# Calculated effective hole mass and band gap of crystals of space group I-4m2

The following table contains effective hole mass and band gap for 6 crystals of space group I-4m2. The values were calculated with Quantum ESPRESSO 7.5 at the PBE level. The crystal structures were relaxed beforehand with PBEsol.

| crystal | hole mass (mₑ) | band gap (eV) |
|---|---|---|
| Ga5SbAs2P2 | 0.11 | 0.50 |
| Ga2InP3 | 0.19 | 1.22 |
| Ga2InN3 | 0.23 | 0.75 |
| ZrHfSi2O8 | 2.42 | 4.85 |
| YScP2O8 | 2.71 | 4.37 |
| HfGeO4 | 3.76 | 3.09 |

The band gap ranges from 0.50 eV for Ga5SbAs2P2 to 4.85 eV for ZrHfSi2O8. The band gap is mostly larger where the effective hole mass is larger. This tendency is not followed by HfGeO4 and ZrHfSi2O8. Although HfGeO4 has the larger effective hole mass (3.76 mₑ against 2.42 mₑ), its band gap is smaller (3.09 eV against 4.85 eV). For the 3 crystals that contain oxygen, the band gap averages 4.10 eV, whereas the remaining crystals average 0.82 eV. Measured band gaps are usually larger than those calculated with PBE.